**Computed values for crystals that contain sodium: band gap, mean nearest-neighbour distance, linear thermal expansion coefficient at 300 K and elastic constant C13**

For 16 crystals that contain sodium we have calculated the band gap, mean nearest-neighbour distance, linear thermal expansion coefficient at 300 K and elastic constant C13 with PBEsol, using VASP, and the results are collected in the following table. Band gaps calculated with PBEsol are usually smaller than measured ones.

| crystal | band gap (eV) | mean nearest-neighbour distance (Å) | linear thermal expansion at 300 K (×10⁻⁶/K) | C13 (GPa) |
|---|---|---|---|---|
| NaNbSe2 (P6_3/mmc) | 0.476 | 2.68 | 13 | 36 |
| NaFeAs (P4/nmm) | 0.000 | 2.53 | 15 | 30 |
| NaScS2 (R-3m) | 1.551 | 2.64 | 16 | 29 |
| NaSbO3 (R-3) | 2.788 | 2.06 | 14 | 27 |
| NaScSe2 (R-3m) | 1.147 | 2.77 | 18 | 26 |
| NaZnP (P4/nmm) | 0.852 | 2.64 | 21 | 25 |
| NaLaS2 (R-3m) | 2.454 | 2.89 | 19 | 24 |
| NaBiSe2 (R-3m) | 1.040 | 2.96 | 21 | 23 |
| Na2HgO2 (I4/mmm) | 1.743 | 2.13 | 27 | 23 |
| NaCaP (P-62m) | 1.276 | 2.88 | 19 | 23 |
| NaGaSe2 (R-3m) | 0.486 | 2.70 | 21 | 22 |
| NaSrP (P-62m) | 1.252 | 2.99 | 18 | 22 |
| NaAlSi (P4/nmm) | 0.000 | 2.75 | 19 | 20 |
| NaNO3 (R-3c) | 3.002 | 1.49 | 38 | 19 |
| NaSnAs (P6_3mc) | 0.211 | 2.81 | 19 | 17 |
| KNaTe (P4/nmm) | 1.962 | 3.24 | 32 | 13 |

Of all the crystals in the table, NaNO3 has the largest linear thermal expansion coefficient at 300 K, 38 ×10⁻⁶/K, and NaNbSe2 the smallest, 13 ×10⁻⁶/K. On the whole, the linear thermal expansion coefficient at 300 K is smaller where the elastic constant C13 is higher. This is a tendency, not a strict law.

NaZnP is an exception: its elastic constant C13 is higher than that of NaSrP (25 GPa against 22 GPa), yet its linear thermal expansion coefficient at 300 K is larger, 21 ×10⁻⁶/K against 18 ×10⁻⁶/K. Another departure concerns Na2HgO2 and NaSnAs. Although Na2HgO2 has the higher elastic constant C13 of the two, 23 GPa as opposed to 17 GPa, it shows the larger linear thermal expansion coefficient at 300 K: 27 ×10⁻⁶/K against 19 ×10⁻⁶/K for NaSnAs. Averaged over the 3 crystals that contain oxygen, the linear thermal expansion coefficient at 300 K comes to 26 ×10⁻⁶/K, compared with 19 ×10⁻⁶/K for the rest.